Calculated ionisation energy and electron affinity of films with (111) faces

This table gives calculated values, not measured ones: the ionisation energy and electron affinity of 7 films with (111) faces, obtained with LDA in SIESTA 5.4.2. Before these calculations, we relax all crystal structures with PBEsol.

| crystal | film | ionisation energy (eV) | electron affinity (eV) |
|---|---|---|---|
| Ge3F(111) | 10 Å, H-capped, F at the surface | 7.2 | 7.0 |
| Ge3Cl(111) | 10 Å, H-capped, Cl at the surface | 5.9 | 5.7 |
| Ge3Br(111) | 10 Å, H-capped, Br at the surface | 5.5 | 5.4 |
| Mg3BeSi2(111) | 15 Å, Be at the surface | 4.9 | 4.7 |
| Ge3H(111) | 10 Å, H-capped, H at the surface | 4.5 | 4.1 |
| Mg2Si(111) | 15 Å, Mg at the surface | 3.1 | 2.7 |
| CaMg3Si2(111) | 15 Å, Ca at the surface | 0.9 | 0.4 |

The electron affinity ranges from 0.4 eV for CaMg3Si2(111) to 7.0 eV for Ge3F(111). Without exception, each crystal holds the same rank in electron affinity as in ionisation energy. The 4 crystals that contain germanium have a mean electron affinity of 5.5 eV, the others a mean of 2.6 eV.